This table lists the minimum optical phonon frequency, density, refractive index and static permittivity of 10 crystals of space group P-43m that contain selenium, as calculated with PBEsol in VASP 6.6.1.

| crystal | min. optical phonon at Γ (cm⁻¹) | density (g/cm³) | long-wavelength refractive index | static relative permittivity |
|---|---|---|---|---|
| VCu3Se4 | 78 | 5.51 | 3.0 | 9 |
| NbCu3Se4 | 73 | 5.69 | 2.8 | 8 |
| Zn4Se3S | 66 | 5.10 | 2.7 | 10 |
| Be4Se3O | 144 | 4.31 | 2.5 | 10 |
| NbAg3Se4 | 44 | 5.41 | 2.5 | 6 |
| Mg3PbSe4 | 45 | 4.26 | 2.4 | 9 |
| Be4SeS3 | 177 | 2.96 | 2.4 | 7 |
| Cs4SeS4 | 27 | 3.71 | 2.1 | 13 |
| Na3CaYSe4 | 41 | 3.13 | 2.1 | 8 |
| Na3CaLuSe4 | 36 | 3.75 | 2.1 | 8 |

Density and refractive index tend to rise together here: a higher refractive index mostly comes with a higher density. Be4SeS3 and Na3CaLuSe4 go against this tendency. The refractive index of Be4SeS3 is higher (2.4 against 2.1), but its density is lower (2.96 g/cm³ against 3.75 g/cm³). Density ranges from 2.96 g/cm³ for Be4SeS3 to 5.69 g/cm³ for NbCu3Se4.